For 17 crystals that contain germanium, I ran PBE calculations in GPAW 26.7.0 and collected the formation energy and minimum direct gap in the table below.

```
crystal	structure	formation energy (eV/atom)	minimum direct gap (eV)
Ti2CdGeO6	R3	-2.21	1.84
MgZnSiGeO6	R3	-2.09	3.45
CdSi2GeO7	C2	-2.04	2.94
Sc2GeTe3S	Imm2	-0.89	0.40
NaGeI3	P2_1/m	-0.79	2.44
SrSiGe2S5	Cm	-0.62	1.15
TlGeI3	P2_1/m	-0.57	2.04
MgGeP2	I-42d	-0.34	1.53
GeSeS	Cc	-0.29	2.03
SiGe2SnS5	Cm	-0.27	1.10
Ge3SnSe2S2	Imm2	-0.25	0.47
Zn2GeP2I2	C2	-0.16	0.92
Ge3PbTe4	Cmmm	-0.13	0.30
GeTe	R3m	-0.10	0.74
Si5Ge	I-4m2	0.01	0.62
SiGe3	P-6m2	0.03	0.20
Si5Ge6Sn	Cm	0.05	0.30
```

The minimum direct gap ranges from 0.20 eV for SiGe3 up to 3.45 eV for MgZnSiGeO6. There is a tendency for the minimum direct gap to be smaller where the formation energy is higher. GeSeS has a higher formation energy than Sc2GeTe3S (-0.29 eV/atom vs. -0.89 eV/atom), yet the minimum direct gap of GeSeS is larger: 2.03 eV vs. 0.40 eV. Of these crystals, 3 contain oxygen. Their mean minimum direct gap is 2.74 eV, while the others have a mean of 1.02 eV.